Below are 11 crystals of space group P2_12_12_1 that contain oxygen with their lattice parameter b, band gap on the k-point mesh and formation energy. The values were calculated with PBE+U, using VASP 6.6.1. Gaps under 0.1 eV are given as zero.

```
crystal    b (Å)  gap on the k-point mesh (eV)  formation energy (eV/atom)
LiMnSiO4   6.018                          1.11                       -2.65
BaNiGeO4   9.250                          3.09                       -2.22
KCoBO3     6.910                          3.02                       -2.17
CsCoBO3    7.189                          2.94                       -2.12
RbNiBO3    7.002                          3.77                       -2.11
MnCrSnO4   6.266                          0.13                       -1.88
NaNiGeO4   7.448                          1.99                       -1.63
CaTlNiO4   6.653                          0.84                       -1.60
NaLiCo2O3  6.145                          1.41                       -1.51
RbKFeO2    7.027                          1.49                       -1.47
MnFeAg2O3  6.648                          0.67                       -1.04
```

As a tendency, a larger lattice parameter b goes with a larger band gap on the k-point mesh. Not every pair follows the tendency. NaNiGeO4 has a larger lattice parameter b than RbNiBO3 (7.448 Å against 7.002 Å), yet its band gap on the k-point mesh of 1.99 eV is smaller than the 3.77 eV of RbNiBO3. The lattice parameter b of KCoBO3 is 6.910 Å, that of RbKFeO2 7.027 Å, almost equal. Their band gaps on the k-point mesh differ clearly, 3.02 eV against 1.49 eV.